### Memo on degree of spin polarisation near the Fermi level and maximum atomic spin moment of crystals that contain iron

The degree of spin polarisation near the Fermi level and maximum atomic spin moment of 15 crystals that contain iron are tabulated below. I obtained them from calculations with PBE, carried out in Quantum ESPRESSO. The crystal structures were relaxed beforehand with PBEsol. I derived the mean atomic mass from each formula. It is not an output of the calculations. Calculations of this kind cannot tell me whether every crystal here can be made, and some are known only on paper.

| crystal | structure | mean atomic mass (u) | degree of spin polarisation (%) | max. spin moment of an atom (μB) |
|---|---|---|---|---|
| Ba2FeWO6 | Fm-3m | 61 | 100 | 3.5 |
| Fe2O3 | R-3c | 32 | 99 | 0.9 |
| Fe2Co2Ni | I4mm | 58 | 76 | 2.6 |
| FeNi3 | I4/mmm | 58 | 68 | 2.8 |
| Fe2MoB4 | Immm | 36 | 64 | 0.7 |
| LaFeNi4 | P-6m2 | 72 | 58 | 2.5 |
| Fe2WB4 | Immm | 48 | 55 | 0.7 |
| FeB2 | P6/mmm | 26 | 48 | 0.6 |
| Fe3Pt | Cu3Au type | 91 | 48 | 2.7 |
| BaLaFe2O6 | Fm-3m | 48 | 43 | 2.7 |
| Fe3Ni3Sn2 | P-6m2 | 73 | 42 | 2.3 |
| Fe3Pt2Re3 | Amm2 | 140 | 40 | 1.8 |
| Fe2Pd3Pt3 | P4mm | 127 | 39 | 3.3 |
| MnFePdPt | P4mm | 103 | 11 | 3.7 |
| MnFePt6 | Fm-3m | 160 | 1 | 3.7 |

- Crystals with a higher degree of spin polarisation near the Fermi level tend to have a lower mean atomic mass, though not in every case.
- I find that Ba2FeWO6 and FeB2 break the tendency. Ba2FeWO6 has the higher degree of spin polarisation near the Fermi level (100 % to 48 %), while its mean atomic mass, 61 u, is higher than that of FeB2, 26 u.
- The same happens with LaFeNi4 and BaLaFe2O6. Although LaFeNi4 has the higher degree of spin polarisation near the Fermi level (58 % versus 43 %), its mean atomic mass is higher: 72 u against 48 u for BaLaFe2O6.
- Ba2FeWO6 has the highest degree of spin polarisation near the Fermi level in the table, at 100 %, and MnFePt6 the lowest degree of spin polarisation near the Fermi level, at 1 %.